## Calculated density, band gap and mean nearest-neighbour distance of crystals of space group R-3

Calculated values of the density, band gap and mean nearest-neighbour distance are reported for 8 crystals of space group R-3. The unnamed code was used throughout, with PBEsol as the method.

| crystal | density (g/cm³) | band gap (eV) | mean nearest-neighbour distance (Å) |
|---|---|---|---|
| La3Au4 | 11.6 | 0.00 | 2.99 |
| CuAg4AuSn6 | 8.9 | 0.00 | 2.73 |
| InCuC2O6 | 4.8 | 0.31 | 1.47 |
| GaCuC2O6 | 4.5 | 0.66 | 1.45 |
| PdSnF6 | 4.4 | 0.00 | 2.01 |
| Al6Ag | 3.9 | 0.00 | 2.82 |
| AlCuC2O6 | 3.9 | 1.40 | 1.45 |
| C | 3.6 | 3.33 | 1.49 |

Crystals with a larger band gap tend to have a smaller mean nearest-neighbour distance. This tendency does not hold for C and GaCuC2O6. Although C has the larger band gap of the two (3.33 eV against 0.66 eV), its mean nearest-neighbour distance, 1.49 Å, is larger than that of GaCuC2O6, 1.45 Å. The mean band gap amounts to 1.43 eV for the 4 crystals that contain carbon and to 0.00 eV for the others. A steady decrease of the band gap is observed down the group in the series AlCuC2O6 1.40 eV, GaCuC2O6 0.66 eV, InCuC2O6 0.31 eV.